Crystals of space group I-4m2, calculated mean nearest-neighbour distance, density and formation energy

I calculated the mean nearest-neighbour distance, density and formation energy for 13 crystals of space group I-4m2 with PET-MAD-S 1.6, using UPET, and list the results below.

```
crystal     mean nearest-neighbour distance (Å)  density (g/cm³)  formation energy (eV/atom)
Hg3Pb2Te5                                2.9411             6.86                     -0.2281
SnBi2Se4                                 2.9278             6.90                     -0.3362
TlAuTe2                                  2.9080             8.81                     -0.0333
SiPb                                     2.8872             7.97                      0.6067
LaAlTe3                                  2.8649             4.86                     -1.1086
SiSn                                     2.7790             5.59                      0.4831
SnAs2Te2S2                               2.7109             5.50                      0.1248
GaGeBiS4                                 2.5693             5.20                     -0.2741
Al5In2As7                                2.4900             4.32                     -0.5352
In2CuSbS2                                2.4893             5.24                     -0.4246
In2BAsP2                                 2.3419             4.96                     -0.0259
Si12Ge3C                                 2.2333             3.08                      0.1221
AlGa4N5                                  1.9310             5.58                     -0.8655
```

I find the largest value of density for TlAuTe2, 8.81 g/cm³, and the smallest for Si12Ge3C, 3.08 g/cm³. I see a general tendency for mean nearest-neighbour distance and density to increase together. LaAlTe3 and AlGa4N5 go against this: LaAlTe3 has the larger mean nearest-neighbour distance of the two (2.8649 Å against 1.9310 Å), yet its density is lower (4.86 g/cm³ against 5.58 g/cm³). With mean nearest-neighbour distance values of 2.8872 Å and 2.8649 Å, SiPb and LaAlTe3 are almost equal in this respect, yet their density differs clearly: 7.97 g/cm³ against 4.86 g/cm³. Whether all of these crystals can be made is not something these calculations show. Some of them exist only on paper.